The table lists 11 carbon interstitials together with their density of states near the Fermi level, defect formation energy and maximum shift of a host atom. All values were calculated with PBE in the unnamed plane-wave code.

| crystal | crystal structure | defect | DOS within 0.4 eV of the Fermi level (states/eV per atom) | defect formation energy (eV) | max. shift of a host atom (Å) |
|---|---|---|---|---|---|
| Au3Pd | Cu3Au type | C interstitial, cell of 33 atoms | 0.326 | 2.785 | 0.13 |
| FeNiPt | Cm | C interstitial, cell of 37 atoms | 0.945 | 0.783 | 0.15 |
| Nb2CN | Imm2 | C interstitial, cell of 33 atoms | 0.347 | 1.553 | 0.16 |
| TiSi | Pnma | C interstitial, cell of 33 atoms | 0.448 | 1.657 | 0.17 |
| Nb3CN2 | Amm2 | C interstitial, cell of 31 atoms | 0.270 | 2.862 | 0.18 |
| ZrSi | Pnma | C interstitial, cell of 33 atoms | 0.330 | 1.725 | 0.20 |
| Ni4Si3Ge | Pm | C interstitial, cell of 33 atoms | 0.343 | 2.869 | 0.23 |
| Zr3Mo3Bi2 | R32 | C interstitial, cell of 33 atoms | 0.675 | 0.562 | 0.27 |
| TaC | P6_3mc | C interstitial, cell of 37 atoms | 0.383 | 1.799 | 0.31 |
| Zr3Au | Pm-3n | C interstitial, cell of 33 atoms | 0.966 | 1.199 | 0.40 |
| Ta3Ge | Pm-3n | C interstitial, cell of 33 atoms | 0.706 | 1.208 | 0.54 |

Most crystals with a higher density of states near the Fermi level have a lower defect formation energy. This is a tendency, not a strict rule. The C interstitial in Ni4Si3Ge and the C interstitial in Au3Pd go against this tendency. The C interstitial in Ni4Si3Ge has the higher density of states near the Fermi level of the two (0.343 states/eV per atom and 0.326 states/eV per atom), but its defect formation energy of 2.869 eV is higher than that of the C interstitial in Au3Pd, which is 2.785 eV. The density of states near the Fermi level is highest for the C interstitial in Zr3Au (0.966 states/eV per atom) and lowest for the C interstitial in Nb3CN2 (0.270 states/eV per atom).

All defects here carry no charge, and their energies refer to atoms exchanged with the pure elements.